**Calculated lattice parameter a and formation energy of crystals of space group R3m that contain arsenic**

This entry collects calculated values of the lattice parameter a and formation energy for 13 crystals of space group R3m that contain arsenic. All calculations were carried out in SIESTA at the PBE+D3(BJ) level.

```
crystal,a (Å),formation energy (eV/atom)
Ga4BAs5,3.93,-0.1472
Al2AsP,3.95,-0.5031
Ga2AsP,3.96,-0.3512
Ga5As4P,4.01,-0.3303
AlGa4As5,4.05,-0.3522
Ga4InAs5,4.11,-0.2872
Al2In3As3P2,4.15,-0.2796
In2AsP,4.27,-0.1893
In4As3P,4.31,-0.1956
Al2In3Sb2As3,4.34,-0.1545
AlInSbAs,4.36,-0.1781
Al2In3Bi2As3,4.40,-0.0590
AlInBiAs,4.43,-0.0600
```

The largest lattice parameter a in the table belongs to AlInBiAs (4.43 Å), the smallest to Ga4BAs5 (3.93 Å). The formation energy and the lattice parameter a tend to increase together: where the formation energy is higher, the lattice parameter a is mostly larger too.

One departure from this pattern concerns Ga4BAs5 and Ga4InAs5. The formation energy of Ga4BAs5 is higher (-0.1472 eV/atom against -0.2872 eV/atom), while its lattice parameter a is smaller (3.93 Å against 4.11 Å). For Al2AsP 3.95 Å, Ga2AsP 3.96 Å, In2AsP 4.27 Å, which differ only by one element moving down a group of the periodic table, the lattice parameter a is larger at each successive step. Separating the 8 crystals that contain indium from the others gives mean lattice parameter a values of 4.30 Å and 3.98 Å respectively.

Whether each of these crystals can actually be synthesized is not shown by such calculations. Some are known only as hypothetical structures.